None of the numbers below were measured. The defect formation energy, outward shift of the neighbours and density of states near the Fermi level of these 12 point defects in crystals that contain zirconium were calculated with PBEsol in the unnamed code.

| crystal | crystal structure | defect | defect formation energy (eV) | mean outward shift of neighbours (Å) | DOS within 0.4 eV of the Fermi level (states/eV per atom) |
|---|---|---|---|---|---|
| ZrHf3Ti2N6 | C2/m | N vacancy (next to 3 Hf, 1 Ti and 2 Zr), cell of 23 atoms | 3.3 | 0.036 | 0.37 |
| Zr3TiPt4Si4 | Pm | Ti-on-Zr antisite (next to 6 Pt, 5 Si, 2 Ti and 2 Zr), cell of 24 atoms | 0.6 | −0.022 | 0.36 |
| CaZrCo4Si4 | C2/m | Si vacancy (site 1 of 2), cell of 29 atoms | 3.9 | −0.077 | 0.66 |
| Zr3TiNb2N6 | Cm | Zr vacancy (site 3 of 3), cell of 23 atoms | 2.8 | 0.066 | 0.31 |
| Zr2Hf2TiN5 | R3m | Hf-on-Ti antisite, cell of 40 atoms | −0.1 | 0.035 | 0.32 |
| ZrTi4N5 | C2/m | Ti vacancy (site 1 of 2), cell of 29 atoms | 3.4 | 0.078 | 0.31 |
| ZrTiCoSi2 | I-4m2 | Co-on-Si antisite, cell of 25 atoms | −0.3 | −0.065 | 0.75 |
| ZrHfCN | P4/mmm | Zr vacancy, cell of 31 atoms | 6.6 | 0.070 | 0.23 |
| ZrMo2 | I4_1/amd | Zr-on-Mo antisite, −0.8% biaxial strain in the (001) plane, cell of 24 atoms | 0.5 | 0.046 | 0.69 |
| Zr3HfNb2N6 | P-6m2 | Zr vacancy (site 1 of 2), cell of 47 atoms | 3.2 | 0.061 | 0.29 |
| Zr6Al2Fe | P-62m | Fe-on-Al antisite, cell of 27 atoms | 1.1 | −0.083 | 1.11 |
| Sc8ZrN6 | R-3 | Zr-on-Sc antisite (3-fold site), cell of 30 atoms | 0.3 | 0.014 | 0.37 |

The Fe-on-Al antisite in Zr6Al2Fe has the highest density of states near the Fermi level in the table, at 1.11 states/eV per atom, and the Zr vacancy in ZrHfCN the lowest, at 0.23 states/eV per atom. A larger outward shift of the neighbours mostly comes with a lower density of states near the Fermi level. Not every crystal fits. The Zr-on-Mo antisite in ZrMo2 has an outward shift of the neighbours of 0.046 Å and the Ti-on-Zr antisite in Zr3TiPt4Si4 one of −0.022 Å, so the outward shift of the neighbours of the Zr-on-Mo antisite in ZrMo2 is larger. Yet the density of states near the Fermi level of the Zr-on-Mo antisite in ZrMo2 is higher: 0.69 states/eV per atom against 0.36 states/eV per atom. On average, the density of states near the Fermi level is 0.31 states/eV per atom for the 7 crystals that contain nitrogen and 0.71 states/eV per atom for the others.

The defects here are neutral, and their energies refer to atoms exchanged with the pure elements.